## Distance to the site's neighbours and change in volume per atom across aluminium-doped crystals

The numbers in this table are calculated, not measured: distance to the site's neighbours and change in volume per atom for 14 aluminium-doped crystals, from MACE-MPA-0 runs in MACE.

```
crystal     crystal structure                      defect  mean distance to neighbours (Å)  change in volume (%)
Re2PbO6                  R-3m  Al-doped, cell of 27 atoms                            1.921                  -2.8
Mg2ZnCdTe4               P3m1  Al-doped, cell of 32 atoms                            2.694                  -2.0
AgSn2                fluorite  Al-doped, cell of 24 atoms                            2.847                  -1.7
MgTe                 wurtzite  Al-doped, cell of 36 atoms                            2.707                  -1.5
InCd2AgS4               I-42m  Al-doped, cell of 40 atoms                            2.290                  -1.5
SiGe3Sn2                 P3m1  Al-doped, cell of 36 atoms                            2.642                  -1.2
TiNiO3                    R-3  Al-doped, cell of 40 atoms                            1.967                  -0.8
MgZn2S3                   R3m  Al-doped, cell of 48 atoms                            2.309                  -0.6
Sc4GaN5                  R-3m  Al-doped, cell of 40 atoms                            2.130                  -0.4
SiGe5N8                  R-3m  Al-doped, cell of 28 atoms                            1.915                  -0.4
Y2ZnNiO6                  R-3  Al-doped, cell of 40 atoms                            1.918                   0.1
MgPtO2                   R-3m  Al-doped, cell of 28 atoms                            1.746                   0.6
CaCdF4                   R-3m  Al-doped, cell of 24 atoms                            2.235                   1.4
SiO2                       C2  Al-doped, cell of 24 atoms                            1.746                   4.2
```

On average, the distance to the site's neighbours is 1.860 Å for the 5 crystals that contain oxygen and 2.419 Å for the others. In most cases the crystal with the larger change in volume per atom has the smaller distance to the site's neighbours. Not every pair follows it. For Al-doped SiGe3Sn2 the change in volume per atom is -1.2 % and for Al-doped Re2PbO6 it is -2.8 %, but the distance to the site's neighbours of Al-doped SiGe3Sn2 (2.642 Å) is larger than that of Al-doped Re2PbO6 (1.921 Å). Same story for Al-doped CaCdF4 versus Al-doped SiGe5N8. The change in volume per atom of Al-doped CaCdF4 is larger, 1.4 % compared with -0.4 %, but its distance to the site's neighbours is larger, at 2.235 Å against 1.915 Å for Al-doped SiGe5N8.